I calculated the density and minimum direct gap of 6 crystals of space group I-4 that contain selenium with r2SCAN, using VASP 6.6.1, and collected the results in the table below.

\begin{tabular}{lrr}
\hline
crystal & density (g/cm³) & minimum direct gap (eV) \\
\hline
Na2AlBSe4 & 3.626 & 3.4 \\
Al2CdSe4 & 4.392 & 2.7 \\
Ga2CdSe4 & 5.160 & 1.9 \\
In2CdSe4 & 5.309 & 1.4 \\
ZnSnPbSe4 & 5.329 & 1.4 \\
ZnCu2GeSe4 & 5.536 & 0.3 \\
\hline
\end{tabular}

- The minimum direct gap ranges from 0.3 eV for ZnCu2GeSe4 up to 3.4 eV for Na2AlBSe4.
- Most crystals with a higher density come out with a smaller minimum direct gap.
- I see a steady fall of the minimum direct gap along Al2CdSe4 2.7 eV, Ga2CdSe4 1.9 eV, In2CdSe4 1.4 eV, where a single element moves down a group.